**Calculated transverse speed of sound, bulk modulus, c-axis product of resistivity and mean free path and Drude plasma energy for crystals of space group P6/mmm**

We ran PBEsol calculations in VASP 6.6.1 on 13 crystals of space group P6/mmm, and what you see in the table are the resulting transverse speed of sound, bulk modulus, c-axis product of resistivity and mean free path and Drude plasma energy.

\begin{tabular}{lrrrr}
\hline
crystal & transverse speed of sound (km/s) & bulk modulus (GPa) & c-axis product of resistivity and mean free path (×10⁻¹⁶ Ω m²) & Drude plasma energy (eV) \\
\hline
SrGa2Au3 & 1.615 & 90 & 9.827 & 5.56 \\
YZn5 & 2.874 & 94 & 12.586 & 5.08 \\
SrCu5 & 2.235 & 94 & 7.156 & 5.88 \\
In2Ni3Sb & 2.347 & 123 & 7.565 & 5.15 \\
In2Ni3Au & 2.108 & 128 & 7.864 & 4.98 \\
LaAg3B2 & 2.541 & 129 & 8.127 & 5.51 \\
SrPd5 & 2.425 & 130 & 6.994 & 4.73 \\
CaPd5 & 2.586 & 137 & 6.373 & 5.08 \\
TiCu2 & 2.911 & 152 & 6.153 & 5.12 \\
ScB2 & 7.357 & 201 & 10.882 & 5.69 \\
Cu2Mo & 3.037 & 210 & 5.859 & 5.43 \\
ScC2 & 6.020 & 260 & 5.581 & 7.23 \\
MoB2 & 4.744 & 321 & 4.499 & 8.34 \\
\hline
\end{tabular}

Among these crystals, MoB2 has the highest bulk modulus, 321 GPa, while SrGa2Au3 has the lowest, 90 GPa. A crystal with a higher transverse speed of sound here usually also has a higher bulk modulus, though it isn't a strict rule.

If you compare YZn5 with SrPd5, it goes against the trend. YZn5 has the higher transverse speed of sound (2.874 km/s against 2.425 km/s), and still its bulk modulus (94 GPa) is lower than that of SrPd5 (130 GPa). Averaged over the 3 crystals that contain boron, the bulk modulus is 217 GPa, while the others come to 142 GPa.